# Volume per atom and bulk modulus for a set of crystals that contain selenium

Here we collect calculated volume per atom and bulk modulus for 11 crystals that contain selenium. The calculations used LDA and were run in CP2K 2026.2.

```
crystal,structure,volume per atom (Å³),bulk modulus (GPa)
InSe,P-6m2,28.217,29
PbSe,rock salt,27.054,60
Y2Se3,P-3m1,25.013,66
SbAsTeSe2,R3m,25.178,52
Ga4Se3S,P3m1,23.005,34
SeS3,Im-3m,17.515,97
HgSe,wurtzite,28.153,57
In4TeSe2S,P3m1,28.831,30
ScSe,rock salt,19.070,99
CdPbSe2,R-3m,24.443,67
ZnSnTeSe,P4/mmm,24.109,62
```

The volume per atom and the bulk modulus tend to move in opposite directions here: a larger volume per atom usually comes with a lower bulk modulus. The trend does not hold for PbSe and Ga4Se3S. The volume per atom is 27.054 Å³ for PbSe and 23.005 Å³ for Ga4Se3S, while the bulk modulus is 60 GPa and 34 GPa respectively, so the bulk modulus of PbSe is higher. Of all the crystals listed, In4TeSe2S has the largest volume per atom, at 28.831 Å³. The smallest value belongs to SeS3, at 17.515 Å³.